# Summary of outward shift of the neighbours and defect formation energy across point defects in crystals that contain gallium

Entries: 10 point defects in crystals that contain gallium. Columns: outward shift of the neighbours and defect formation energy, as calculated with r2SCAN in VASP 6.6.1.

| crystal | crystal structure | defect | mean outward shift of neighbours (Å) | defect formation energy (eV) |
|---|---|---|---|---|
| GaSb | I-4m2 | Sb-on-Ga antisite, cell of 32 atoms | 0.12 | 0.161 |
| GaMo2C | P6_3/mmc | Mo vacancy, cell of 31 atoms | -0.09 | 1.051 |
| Ga5InSbAs5 | P3m1 | Sb-on-Ga antisite (site 5 of 5), cell of 36 atoms | 0.27 | 2.210 |
| Ga5As3N2 | Imm2 | As vacancy (site 1 of 2), cell of 29 atoms | -0.33 | 2.231 |
| GaIn4As5 | R3m | As vacancy (site 5 of 5), cell of 29 atoms | -0.30 | 2.663 |
| Al2Ga4InN7 | R3m | N vacancy (site 3 of 7), cell of 41 atoms | -0.08 | 3.538 |
| Ga5SbAsP3 | R3m | P vacancy (site 3 of 3), cell of 29 atoms | -0.19 | 3.582 |
| Ga2PN | P3m1 | Ga vacancy (next to 4 N), cell of 31 atoms | 0.23 | 4.647 |
| AlGa3In4N8 | P3m1 | In vacancy (site 2 of 4), cell of 47 atoms | 0.10 | 6.285 |
| Sc5GaN6 | P-6m2 | Sc vacancy (site 2 of 3), cell of 35 atoms | 0.07 | 10.486 |

No clear link between the outward shift of the neighbours and the defect formation energy is visible here.